The table lists the bulk modulus, transverse speed of sound and density of 12 crystals of three elements, all calculated with LDA in SIESTA.

| crystal | structure | bulk modulus (GPa) | transverse speed of sound (km/s) | density (g/cm³) |
|---|---|---|---|---|
| Ta2VN3 | R32 | 382 | 4.5 | 12.9 |
| IrRuO4 | Cmmm | 324 | 3.3 | 9.7 |
| ZrTaC2 | P4/mmm | 304 | 4.5 | 10.7 |
| VIrSi | half-Heusler | 225 | 2.9 | 9.9 |
| KTaO3 | cubic perovskite | 222 | 4.4 | 7.2 |
| SrGeO3 | cubic perovskite | 188 | 4.7 | 6.3 |
| CoPtGe2 | P2_1 | 151 | 1.6 | 11.7 |
| Ni2RuGe6 | P-3m1 | 135 | 1.9 | 7.8 |
| Zn6TeS5 | P31m | 77 | 2.6 | 4.6 |
| Pb2TeSe | P4/mmm | 54 | 1.9 | 8.4 |
| In2SbAs | P-4m2 | 53 | 2.1 | 5.7 |
| Mg2TeS | Cm | 40 | 2.0 | 3.2 |

SrGeO3 has the highest transverse speed of sound in the table, 4.7 km/s, and CoPtGe2 has the lowest transverse speed of sound, 1.6 km/s. Crystals with a higher bulk modulus mostly have a higher transverse speed of sound as well. IrRuO4 and SrGeO3 break the tendency. The bulk modulus is higher for IrRuO4 (324 GPa, against 188 GPa), while the transverse speed of sound is lower for IrRuO4 (3.3 km/s, against 4.7 km/s). VIrSi and KTaO3 have nearly the same bulk modulus, 225 GPa and 222 GPa, yet their transverse speed of sound differs clearly: 2.9 km/s against 4.4 km/s. If we take the 3 crystals that contain tantalum, their transverse speed of sound averages 4.5 km/s. The rest average 2.6 km/s.